Point defects in crystals that contain indium: maximum gap near the Fermi level and defect formation energy

Listed here are 14 point defects in crystals that contain indium together with their maximum gap near the Fermi level and defect formation energy. The values were computed with PBE in VASP 6.6.1.

| crystal | crystal structure | defect | max. gap near the Fermi level (eV) | defect formation energy (eV) |
|---|---|---|---|---|
| ScIn3O6 | R3 | Sc-on-In antisite (site 2 of 3), cell of 30 atoms | 2.217 | −4.9 |
| YGa2InO6 | R3 | Y-on-In antisite, cell of 40 atoms | 2.466 | −4.6 |
| Al2InN3 | Cmc2_1 | Al-on-In antisite, cell of 48 atoms | 2.210 | −2.5 |
| ScAlInN3 | P3m1 | Al-on-In antisite, cell of 24 atoms | 1.574 | −2.5 |
| GaInN2 | P-4m2 | Ga-on-In antisite, cell of 32 atoms | 0.234 | −1.1 |
| AlInCdO4 | R3m | In-on-Cd antisite, cell of 28 atoms | 0.823 | −0.5 |
| GaIn3O6 | R3 | Ga-on-In antisite (site 2 of 3), cell of 40 atoms | 1.075 | −0.4 |
| AlInCdS4 | – | S vacancy (next to 3 Cd and 1 In), sheet, cell of 27 atoms | 0.955 | 1.0 |
| InGaZnO4 | R3m | In-on-Ga antisite, cell of 28 atoms | 1.016 | 1.3 |
| ScInO3 | P6_3/mmc | O interstitial, cell of 31 atoms | 2.078 | 1.4 |
| ZnIn2O4 | spinel | Zn-on-In antisite, cell of 28 atoms | 0.902 | 2.1 |
| ZnIn4CdO8 | F-43m | O vacancy (next to 3 In and 1 Zn), cell of 27 atoms | 0.213 | 3.6 |
| GaInCu2O4 | Pmma | Ga vacancy, cell of 31 atoms | 0.274 | 6.3 |
| AlGaInN3 | Pmm2 | Ga vacancy, cell of 23 atoms | 0.270 | 7.0 |

- As a tendency, the crystals whose defect formation energy is higher show a smaller maximum gap near the Fermi level.
- One departure from this concerns the O interstitial in ScInO3 and the Ga-on-In antisite in GaInN2. Although the defect formation energy of the O interstitial in ScInO3 is higher, at 1.4 eV against −1.1 eV, its maximum gap near the Fermi level is larger, at 2.078 eV against 0.234 eV.
- Among these crystals the maximum gap near the Fermi level is largest for the Y-on-In antisite in YGa2InO6 (2.466 eV) and smallest for the O vacancy in ZnIn4CdO8 (0.213 eV).
- Averaged over the 3 crystals that contain scandium, the maximum gap near the Fermi level is 1.956 eV, against 0.949 eV for the remaining crystals.

Defect energies are for neutral defects, with atoms exchanged against the pure elements.